The table below gives refractive index and band gap for 10 crystals of three elements, all calculated with PBEsol using the unnamed plane-wave code.

| crystal | structure | long-wavelength refractive index | band gap (eV) |
|---|---|---|---|
| CsSnBr3 | Pnma | 2.08 | 2.25 |
| Sn2SeS3 | C2 | 2.54 | 1.49 |
| TaAgO3 | cubic perovskite | 2.58 | 1.62 |
| BaZrO3 | cubic perovskite | 2.22 | 3.17 |
| WTeO6 | R-3 | 2.46 | 1.87 |
| Ba4Cl5F3 | Pm | 1.76 | 5.12 |
| ThLi2N2 | P-3 | 2.67 | 2.11 |
| In2C3N6 | R-3c | 2.04 | 2.15 |
| KTaO3 | R-3 | 1.89 | 4.60 |
| La3YO6 | Cm | 2.19 | 3.83 |

- The highest refractive index in the table belongs to ThLi2N2 (2.67), the lowest to Ba4Cl5F3 (1.76).
- On the whole, refractive index falls as band gap rises in this table, with some exceptions.
- BaZrO3 does not fit the trend. Compared with In2C3N6, its band gap is larger (3.17 eV against 2.15 eV), while its refractive index is higher (2.22 against 2.04).